## Films with (010) faces: electron affinity and band gap

For 14 films with (010) faces, the electron affinity and band gap were calculated with PBE. The calculations were run in CP2K, and the results are collected in the table below.

\begin{tabular}{lrrrr}
\hline
crystal & crystal structure & film & electron affinity (eV) & band gap (eV) \\
\hline
Li3Zn2SbO6(010) & C2/m & 9.2 Å & 3.505 & 2.324 \\
In3Sb2As(010) & Imm2 & 6.8 Å & 4.292 & 0.430 \\
LaBO3(010) & P2\_1/m & 7.7 Å & 2.348 & 3.806 \\
VInO4(010) & P2/c & 5.7 Å & 6.015 & 1.944 \\
Sn3Te2(010) & P2\_1/m & 6.0 Å & 4.031 & 0.211 \\
Mg3Zn2O5(010) & Immm & 8.6 Å & 2.821 & 2.371 \\
Zn5Te2SeS2(010) & Imm2 & 6.2 Å & 3.608 & 1.424 \\
AlAgSeS(010) & Cc & 4.1 Å & 3.553 & 2.732 \\
LaTaO4(010) & Cmc2\_1 & 7.5 Å & 2.976 & 3.375 \\
Ca2HF3(010) & – & 7 Å, H at the surface & 0.938 & 4.905 \\
Ca2ClF3(010) & – & 7 Å, Cl at the surface & 2.307 & 5.720 \\
Sb4Te5Se(010) & Cm & 8.5 Å & 3.658 & 0.858 \\
YNbO4(010) & P2/c & 10.8 Å & 3.953 & 3.153 \\
GeSnTeS(010) & Cm & 8.4 Å & 3.934 & 0.884 \\
\hline
\end{tabular}

In general, the electron affinity falls as the band gap rises, though not in every case. The tendency does not hold for VInO4(010) and Sb4Te5Se(010): VInO4(010) has the larger band gap, 1.944 eV against 0.858 eV, but a larger electron affinity, 6.015 eV against 3.658 eV. YNbO4(010) and Li3Zn2SbO6(010) form a second exception. YNbO4(010) has the larger band gap of the two, at 3.153 eV against 2.324 eV. Its electron affinity, however, is larger than that of Li3Zn2SbO6(010), at 3.953 eV against 3.505 eV. The electron affinity ranges from 0.938 eV for Ca2HF3(010) to 6.015 eV for VInO4(010).